Calculated maximum gap near the Fermi level and defect formation energy of oxygen interstitials

Values of maximum gap near the Fermi level and defect formation energy for 8 oxygen interstitials are given below. They were calculated with Quantum ESPRESSO 7.5 at the LDA level.

| crystal | crystal structure | defect | max. gap near the Fermi level (eV) | defect formation energy (eV) |
|---|---|---|---|---|
| TiO2 | Pbcn | O interstitial, cell of 25 atoms | 2.4 | 6.85 |
| CdSnO3 | R-3 | O interstitial, cell of 41 atoms | 0.9 | 1.51 |
| HfTiPb2O6 | Pmm2 | O interstitial, cell of 31 atoms | 1.4 | 0.35 |
| Sc2GaIn2N5 | R3m | O interstitial, cell of 31 atoms | 1.7 | -0.29 |
| Al3InN4 | Pm-3m | O interstitial, cell of 33 atoms | 2.2 | -0.72 |
| Ga2AsP | P-4m2 | O interstitial, cell of 33 atoms | 1.1 | -1.79 |
| GaP | R-3m | O interstitial, cell of 29 atoms | 0.9 | -1.95 |
| CsCaH3 | R-3m | O interstitial, −1% biaxial strain in the (111) plane, cell of 46 atoms | 2.6 | -4.17 |

We find no clear trend of the maximum gap near the Fermi level with the defect formation energy in this set. Of the crystals listed, 3 contain gallium. Their mean maximum gap near the Fermi level is 1.2 eV, against 1.9 eV for the others.